The following data cover 10 films that contain phosphorus. For each, the table gives the mean nearest-neighbour distance, surface energy and work function, calculated with PBEsol in SIESTA.

| crystal | crystal structure | film | mean nearest-neighbour distance (Å) | surface energy (J/m²) | work function (eV) |
|---|---|---|---|---|---|
| CaIn2P2(11-20) | P6_3/mmc | 6.0 Å | 2.58 | 1.0 | 3.996 |
| LuScPCl(11-20) | R3m | 5.7 Å | 2.58 | 1.2 | 2.660 |
| Li2AgP(0001) | P6_3/mmc | 15.3 Å | 2.51 | 0.5 | 2.001 |
| HfMoP2(010) | Imm2 | 6.8 Å | 2.49 | 2.4 | 4.394 |
| NbP(11-20) | WC type | 8.2 Å | 2.48 | 2.7 | 3.850 |
| TaP(11-20) | WC type | 8.3 Å | 2.48 | 3.0 | 4.002 |
| TlAuP2(11-20) | R3m | 4.0 Å | 2.39 | 0.5 | 5.137 |
| HfCu2P2(10-11) | P-3m1 | 8.6 Å | 2.33 | 1.9 | 5.232 |
| In2BAsP2(100) | I-4m2 | 7.6 Å | 2.30 | 0.5 | 4.534 |
| NiSi2P3(100) | Imm2 | 10.5 Å | 2.23 | 1.0 | 5.251 |

As a rule, crystals with a larger work function have a smaller mean nearest-neighbour distance, though the tendency is not strict. CaIn2P2(11-20) and Li2AgP(0001) show an exception. The work function is larger for CaIn2P2(11-20) (3.996 eV, against 2.001 eV for Li2AgP(0001)), yet the mean nearest-neighbour distance of CaIn2P2(11-20) is larger: 2.58 Å against 2.51 Å. The work function ranges from 2.001 eV for Li2AgP(0001) to 5.251 eV for NiSi2P3(100).